Crystals of two elements and their calculated volume per atom and density

For 11 crystals of two elements, the volume per atom and density given below were obtained from r2SCAN calculations performed in VASP. The column for mean atomic mass is derived from the formula and does not depend on the calculations.

```
crystal    structure  mean atomic mass (u)  volume per atom (Å³)  density (g/cm³)
TiO        rock salt                    32                   9.7             5.45
Cr5Mo3        P4/mmm                    68                  13.0             8.74
FeS2            Pa-3                    40                  13.1             5.05
CrRh3     Cu3Au type                    90                  13.6            11.00
Eu2O3          P-3m1                    70                  14.3             8.16
SrRh2    cubic Laves                    98                  19.0             8.54
MgCd          P4/mmm                    68                  20.9             5.43
TeS3            R-3c                    56                  21.6             4.30
InSe       rock salt                    97                  25.2             6.38
Ti2Te3         P-31c                    96                  25.4             6.27
Ba3Ni           Cmmm                   118                  49.2             3.98
```

The smallest volume per atom in the table is that of TiO (9.7 Å³), and the largest volume per atom is that of Ba3Ni (49.2 Å³). For the majority of entries, a larger volume per atom is accompanied by a higher mean atomic mass. TeS3 and CrRh3 depart from this tendency. TeS3 has the larger volume per atom (21.6 Å³ against 13.6 Å³), yet its mean atomic mass (56 u) is lower than that of CrRh3 (90 u).